### Germanium-doped crystals that contain oxygen: maximum gap near the Fermi level and change in volume per atom

For 6 germanium-doped crystals that contain oxygen, I calculated the maximum gap near the Fermi level and change in volume per atom with PBEsol, using GPAW 26.7.0. The values are collected below.

```
crystal    crystal structure                      defect  max. gap near the Fermi level (eV)  change in volume (%)
SiCO4                 C222_1  Ge-doped, cell of 24 atoms                                4.85                 1.334
In2O3                   R-3c  Ge-doped, cell of 30 atoms                                0.80                -1.173
LaNbSi2O8              I-4m2  Ge-doped, cell of 48 atoms                                2.36                 1.067
SnSiO4                  P2_1  Ge-doped, cell of 36 atoms                                3.23                -2.283
ZrHfSi2O8              I-4m2  Ge-doped, cell of 36 atoms                                4.73                 1.344
SiO2                I4_1/amd  Ge-doped, cell of 30 atoms                                5.11                 2.047
```

On the whole, the change in volume per atom follows the maximum gap near the Fermi level: where the maximum gap near the Fermi level is larger, the change in volume per atom is usually larger too. One departure from the trend: Ge-doped SiCO4 has a larger maximum gap near the Fermi level than Ge-doped ZrHfSi2O8 (4.85 eV versus 4.73 eV), while its change in volume per atom is smaller (1.334 % versus 1.344 %). Of the crystals listed, Ge-doped SiO2 has the largest maximum gap near the Fermi level, at 5.11 eV, while Ge-doped In2O3 has the smallest, at 0.80 eV.